Volume per atom and density of states near the Fermi level of crystals of space group P-3m1

This table holds calculated values of the volume per atom and density of states near the Fermi level for 10 crystals of space group P-3m1. All calculations used r2SCAN and were run in VASP.

<table>
<tr><th>crystal</th><th>volume per atom (Å³)</th><th>DOS within 0.2 eV of the Fermi level (states/eV per atom)</th></tr>
<tr><td>GaMo4P2C</td><td>14.051</td><td>0.577</td></tr>
<tr><td>Be2PbP2</td><td>17.135</td><td>0.135</td></tr>
<tr><td>Si2C</td><td>15.264</td><td>0.136</td></tr>
<tr><td>Zr2Nb4C3</td><td>15.194</td><td>0.493</td></tr>
<tr><td>GaIn2Sb3</td><td>26.667</td><td>0.567</td></tr>
<tr><td>YbIn2Sb2</td><td>31.092</td><td>0.519</td></tr>
<tr><td>Al3NiRh2</td><td>12.831</td><td>0.594</td></tr>
<tr><td>Al2Cu</td><td>14.255</td><td>0.230</td></tr>
<tr><td>K2IrF6</td><td>14.554</td><td>0.788</td></tr>
<tr><td>TaNb2N3</td><td>10.728</td><td>0.435</td></tr>
</table>

- At the top of the range in density of states near the Fermi level sits K2IrF6 with 0.788 states/eV per atom, and at the bottom Be2PbP2 with 0.135 states/eV per atom.
- For these crystals, knowing the volume per atom tells you little about the density of states near the Fermi level.
- GaMo4P2C and Al2Cu have nearly the same volume per atom (14.051 Å³ and 14.255 Å³), but clearly different density of states near the Fermi level: 0.577 states/eV per atom against 0.230 states/eV per atom.